This table gathers calculated change in volume per atom, distance to the site's neighbours and maximum gap near the Fermi level for 8 point defects in crystals that contain germanium. The calculations were done in VASP with r2SCAN.

| crystal | crystal structure | defect | change in volume (%) | mean distance to neighbours (Å) | max. gap near the Fermi level (eV) |
|---|---|---|---|---|---|
| GeSnO4 | P-42_1m | Al-doped, cell of 24 atoms | −3.19 | 1.932 | 2.36 |
| SiGe5N8 | I-4 | 12.5% O | 3.33 | 1.946 | 1.16 |
| MgGeN2 | R-3m | Ag-doped, cell of 28 atoms | 2.73 | 2.283 | 1.82 |
| ZnCu2GeS4 | Pmn2_1 | 25% Ga | 1.10 | 2.304 | 0.52 |
| SiGe3 | R3m | P-doped, cell of 28 atoms | −0.96 | 2.377 | 0.55 |
| SiGe7 | R3m | Al-doped, cell of 32 atoms | 0.28 | 2.444 | 0.36 |
| SiGe2 | I-4m2 | 25% Sb | 10.06 | 2.621 | 0.65 |
| GeTe | R3m | Cd-doped, cell of 32 atoms | 0.30 | 3.085 | 0.34 |

Of the crystals in the table, Al-doped GeSnO4 has the largest maximum gap near the Fermi level, at 2.36 eV, and Cd-doped GeTe has the smallest maximum gap near the Fermi level, at 0.34 eV. As a rule of thumb for this table, the maximum gap near the Fermi level is smaller in crystals whose distance to the site's neighbours is larger. Not every pair fits. SiGe2 with 25% Sb has a distance to the site's neighbours of 2.621 Å and ZnCu2GeS4 with 25% Ga one of 2.304 Å, so the distance to the site's neighbours of SiGe2 with 25% Sb is larger, but the maximum gap near the Fermi level of SiGe2 with 25% Sb is larger: 0.65 eV, compared with 0.52 eV for ZnCu2GeS4 with 25% Ga. Compare Ag-doped MgGeN2 and ZnCu2GeS4 with 25% Ga. Their distances to the site's neighbours are close, at 2.283 Å and 2.304 Å, while the maximum gap near the Fermi level is 1.82 eV for Ag-doped MgGeN2 and 0.52 eV for ZnCu2GeS4 with 25% Ga.